**Crystals that contain niobium, calculated mean nearest-neighbour distance and net spin moment per atom**

For 7 crystals that contain niobium we have calculated the mean nearest-neighbour distance and net spin moment per atom with PBEsol, and the runs were done in the unnamed code. The results are tabulated below. A caution: some of these crystals exist only on paper, and calculations like these cannot show whether they can be made.

```
crystal,structure,mean nearest-neighbour distance (Å),net moment per atom (μB)
TiNbCr2O8,Cmmm,1.934,0.417
HfNbV2N4,P4/mmm,2.112,0.116
NbNiGe2,P4/nmm,2.505,0.076
Hf2NbVN4,C2/m,2.163,0.048
LiNbCoO4,P4_322,1.913,0.429
NbVAs2Cl2,P2/m,2.446,0.000
NbV3O8,Cm,1.844,0.333
```

By and large, the net spin moment per atom falls as the mean nearest-neighbour distance rises. Crystals whose mean nearest-neighbour distance is larger tend to have a net spin moment per atom that is smaller. It does not hold for TiNbCr2O8 against NbV3O8: mean nearest-neighbour distance 1.934 Å against 1.844 Å, but net spin moment per atom 0.417 μB against 0.333 μB, so the net spin moment per atom of TiNbCr2O8 is larger.